### Summary of effective electron mass, formation energy, longitudinal speed of sound and density across crystals that contain strontium

Entries: 21 crystals that contain strontium. Columns: effective electron mass, formation energy, longitudinal speed of sound and density, as calculated with r2SCAN in VASP 6.6.1.

| crystal | electron mass (mₑ) | formation energy (eV/atom) | longitudinal speed of sound (km/s) | density (g/cm³) |
|---|---|---|---|---|
| Sr3As2 (R-3c) | 0.207 | -1.31 | 3.815 | 3.671 |
| SrSnO3 (cubic perovskite) | 0.226 | -2.52 | 6.937 | 6.294 |
| Sr3As2 (Fdd2) | 0.232 | -1.25 | 3.621 | 3.709 |
| Sr6BiAsN2 (Fm-3m) | 0.249 | -1.08 | 4.565 | 5.047 |
| Sr3SiS (Imma) | 0.251 | -1.13 | 4.140 | 3.129 |
| SrAlSnH (P3m1) | 0.282 | -0.55 | 4.572 | 4.341 |
| SrMgO2 (P4/mmm) | 0.304 | -2.61 | 7.131 | 4.266 |
| SrSiO3 (cubic perovskite) | 0.333 | -3.02 | 8.992 | 5.534 |
| SrSe (rock salt) | 0.391 | -2.38 | 4.355 | 4.469 |
| SrS (rock salt) | 0.416 | -2.47 | 5.256 | 3.593 |
| SrPbO3 (Imma) | 0.417 | -1.95 | 4.943 | 7.629 |
| Sr2CaAsBr3 (P4/mmm) | 0.419 | -2.15 | 4.099 | 3.765 |
| SrHfO3 (cubic perovskite) | 0.481 | -3.72 | 6.582 | 7.539 |
| BaSrHf2O6 (P4/mmm) | 0.484 | -3.74 | 6.384 | 7.969 |
| SrZrO3 (cubic perovskite) | 0.511 | -3.60 | 7.513 | 5.269 |
| SrO (rock salt) | 0.511 | -3.01 | 5.907 | 4.982 |
| SrCaO2 (R-3m) | 0.537 | -3.10 | 6.753 | 4.264 |
| SrCaO2 (P-3m1) | 0.589 | -3.10 | 6.755 | 4.265 |
| SrTiO3 (cubic perovskite) | 0.604 | -3.50 | 8.304 | 5.084 |
| SrTiGaIr (F-43m) | 0.941 | -0.18 | 3.724 | 9.137 |
| Sr2YFeO6 (Fm-3m) | 0.998 | -2.74 | 6.858 | 5.310 |

Where the longitudinal speed of sound is higher, the formation energy is lower in most cases. The comparison between SrMgO2 and BaSrHf2O6 breaks the pattern. The longitudinal speed of sound is 7.131 km/s for SrMgO2 and 6.384 km/s for BaSrHf2O6, but the formation energy of SrMgO2, -2.61 eV/atom, is higher than the -3.74 eV/atom found for BaSrHf2O6.